## Calculated lattice parameter c and volume per atom of crystals of space group Pbcn that contain oxygen

For 6 crystals of space group Pbcn that contain oxygen we tabulate the lattice parameter c and volume per atom. These are computed results, obtained with SevenNet-0+D3(BJ) using SevenNet.

```
crystal	c (Å)	volume per atom (Å³)
CO2	5.934	14.74
SnO2	5.282	12.17
MgNb2O6	5.068	11.57
GeO2	4.808	9.35
TaAlO4	4.784	10.13
SiO2	4.502	7.76
```

There is a tendency, rather than a strict rule, for a larger volume per atom to accompany a larger lattice parameter c. Compare TaAlO4 with GeO2. The volume per atom is 10.13 Å³ for TaAlO4 and 9.35 Å³ for GeO2, so TaAlO4 has the larger volume per atom, but its lattice parameter c is smaller: 4.784 Å against 4.808 Å. Substituting one element by its heavier neighbour in the same group does not shift the volume per atom consistently one way, as the series CO2 14.74 Å³, SiO2 7.76 Å³, GeO2 9.35 Å³, SnO2 12.17 Å³ shows. The largest volume per atom in the table belongs to CO2, at 14.74 Å³, and the smallest to SiO2, at 7.76 Å³.